**Computed density of states near the Fermi level and work function of films that contain platinum**

The table that follows gives calculated values of density of states near the Fermi level and work function for 8 films that contain platinum. All calculations were run in CP2K with rev-vdW-DF2. Geometries were taken from an earlier relaxation with PBE.

```
crystal        crystal structure    film  DOS within 0.2 eV of the Fermi level (states/eV per atom)  work function (eV)
PtIr(100)                   C2/m  18.0 Å                                                      1.359                 5.9
TiPt8(001)                I4/mmm   7.9 Å                                                      1.025                 5.4
PdPt(110)               I4_1/amd   8.4 Å                                                      2.140                 5.4
PtW(001)                    Pmma   5.0 Å                                                      0.781                 5.3
CoPtO2(11-20)               R-3m   5.7 Å                                                      0.627                 5.1
PdPtSi2(010)              Pmc2_1  18.2 Å                                                      0.417                 5.1
Pt2SiGe(010)              Pmc2_1   6.1 Å                                                      0.577                 4.8
YPt2Si2(100)              P4/nmm   4.2 Å                                                      0.572                 4.6
```

Crystals with a higher density of states near the Fermi level tend to have a larger work function as well. The tendency is not without exceptions. Thus Pt2SiGe(010) has a higher density of states near the Fermi level than PdPtSi2(010) (0.577 states/eV per atom against 0.417 states/eV per atom), yet its work function is smaller: 4.8 eV compared with 5.1 eV. No crystal in the table exceeds PdPt(110) in density of states near the Fermi level (2.140 states/eV per atom), and none falls below PdPtSi2(010) (0.417 states/eV per atom). Of the crystals listed, 3 contain silicon. Their mean density of states near the Fermi level is 0.522 states/eV per atom, against 1.186 states/eV per atom for the remainder.